**Volume per atom and density of crystals that contain bromine**

Here we present volume per atom and density for 8 crystals that contain bromine, all calculated with PBE in the unnamed plane-wave code.

\begin{tabular}{lrr}
\hline
crystal & volume per atom (Å³) & density (g/cm³) \\
\hline
Pt3Br2 (P-3m1) & 19.40 & 13 \\
Ta3Br2 (R-3c) & 20.05 & 12 \\
CsPb2Br5 (I4/mcm) & 37.20 & 5 \\
BaBr3 (P4/mmm) & 31.66 & 5 \\
ZnBr3 (I4/mmm) & 30.80 & 4 \\
RbBr (Immm) & 43.04 & 3 \\
MgBr (R-3m) & 28.84 & 3 \\
K4TeBr2 (Cmmm) & 45.61 & 2 \\
\hline
\end{tabular}

Among these crystals, K4TeBr2 has the largest volume per atom (45.61 Å³) and Pt3Br2 the smallest (19.40 Å³). As a general tendency, the volume per atom is smaller in crystals whose density is higher. Compare CsPb2Br5 and MgBr: the density is higher for CsPb2Br5 (5 g/cm³ against 3 g/cm³), while the volume per atom of CsPb2Br5 is larger (37.20 Å³ against 28.84 Å³). Although CsPb2Br5 has the larger volume per atom, it is the denser of the two because its atoms are heavier on average, at 118 u against 52 u for MgBr.